The following table reports calculated density and volume per atom for 19 crystals of space group P3m1, obtained with rev-vdW-DF2 in Quantum ESPRESSO 7.5. The mean atomic mass listed in the table is not a calculated quantity but follows directly from the chemical formula.

```
crystal       mean atomic mass (u)  density (g/cm³)  volume per atom (Å³)
Si4GeSnC4                     35.2             4.35                  13.4
Si2Ge3C3                      38.8             4.46                  14.4
Al5Cu2Ag5                     66.8             7.02                  15.8
Ge3Sn2C3                      61.4             6.26                  16.3
Zr2Si4Ge3C3                   45.7             4.62                  16.4
Ga8P3N5                       45.0             4.47                  16.7
Ta2NbReS8                     74.8             6.53                  19.0
Re2Mo2Se7S                    95.8             8.02                  19.8
TaWTeS3                       98.1             8.00                  20.4
PtSnPbC                      133.3            10.46                  21.2
Pt2Te2SeS                    126.1             9.60                  21.8
Ge2Sn2Pb3C3                  104.0             7.67                  22.5
NbMoTe2SeS                    92.5             6.73                  22.8
Mo2Sn2Te5Se3                 108.7             6.89                  26.2
MoSn3Te4Se4                  106.5             6.60                  26.8
WMo2SnTe8                    126.3             7.81                  26.8
Hf2W2Te7Se                   141.4             8.65                  27.1
CdPbAsCl                     107.5             6.53                  27.3
Ag2PbAsI                     125.0             7.45                  27.8
```

In general, the mean atomic mass increases with the volume per atom, so that a larger volume per atom mostly goes along with a higher mean atomic mass. Comparing MoSn3Te4Se4 and PtSnPbC shows a deviation from this behaviour, since MoSn3Te4Se4 combines a larger volume per atom (26.8 Å³ against 21.2 Å³) with a mean atomic mass that is lower (106.5 u against 133.3 u).

Another deviation is found when Ga8P3N5 is compared with Al5Cu2Ag5. The larger volume per atom belongs to Ga8P3N5 (16.7 Å³, compared with 15.8 Å³ for Al5Cu2Ag5), but the mean atomic mass of Ga8P3N5, 45.0 u, is lower than that of Al5Cu2Ag5, 66.8 u. The largest volume per atom in the table belongs to Ag2PbAsI (27.8 Å³) and the smallest volume per atom to Si4GeSnC4 (13.4 Å³). Separating the 3 crystals that contain silicon from the rest gives mean values of the volume per atom of 14.7 Å³ and 22.4 Å³, respectively. It should be kept in mind that such calculations do not establish whether every one of these crystals can be synthesised, and several exist only on paper.